**Calculated band gap, effective electron mass and effective hole mass for sheets that contain sulfur**

Here are 8 sheets that contain sulfur with their band gap, effective electron mass and effective hole mass. The values come from LDA calculations run in GPAW 26.7.0. For the geometries, I used structures that had already been relaxed with r2SCAN+D3(BJ), a different method.

```
crystal          form  band gap (eV)  electron mass (mₑ)  hole mass (mₑ)
Hf3Se5S      2 layers            0.5                 0.4            0.18
Hf3SeS5      3 layers            0.9                 0.4            0.22
PtSnS4       2 layers            0.9                 0.5            0.43
WS2          2 layers            1.4                 0.3            0.91
Ga4Se3S      2 layers            1.5                 0.2            2.50
InS      single layer            1.7                 0.2            4.16
ZnPS3    single layer            2.1                 0.2            0.47
GaS      single layer            2.4                 0.5            3.05
```

Broadly, the crystals with a larger band gap are the ones with a larger effective hole mass, though there are exceptions. It doesn't hold for ZnPS3 and Ga4Se3S. With 2.1 eV against 1.5 eV, ZnPS3 has the larger band gap of the two, yet its effective hole mass (0.47 mₑ) is smaller than that of Ga4Se3S (2.50 mₑ).